The table below gives the band gaps of 13 crystals that contain germanium, calculated with LDA in FLEUR. The crystal structures were relaxed beforehand with r2SCAN+rVV10, a different method from the one used for the values here. The mean atomic mass is not a calculated result but follows directly from the chemical formula.

| crystal | structure | band gap (eV) | mean atomic mass (u) |
|---|---|---|---|
| Ge2SeS | Amm2 | 0.4 | 64.1 |
| In2Ge2Te5 | P-3m1 | 0.0 | 112.5 |
| In4GeTe6S | P-3m1 | 0.0 | 110.8 |
| MnGeTe3 | R-3 | 0.0 | 102.1 |
| Ge3PbSe4 | Pm | 0.6 | 92.6 |
| Sc2Ge2Te5 | P-3m1 | 0.7 | 97.0 |
| Sc2Ge2S5 | P-3m1 | 0.8 | 43.9 |
| GePbC | P-3m1 | 0.0 | 97.3 |
| GeH2 | P2_12_12_1 | 1.0 | 24.9 |
| Sc2Ge2Se5 | P-3m1 | 0.7 | 70.0 |
| In4GeTe7 | P-3m1 | 0.0 | 118.8 |
| Ge4Se3S | Pm | 0.9 | 69.9 |
| GeF2 | P2_12_12_1 | 3.9 | 36.9 |

Crystals with a larger band gap tend, on the whole, to have a lower mean atomic mass. An exception is Sc2Ge2Te5 compared with Ge2SeS: although the band gap of Sc2Ge2Te5 is larger (0.7 eV against 0.4 eV), its mean atomic mass is higher (97.0 u against 64.1 u). Averaged over the 3 crystals that contain indium, the band gap is 0.0 eV. For the remaining crystals the average is 0.9 eV.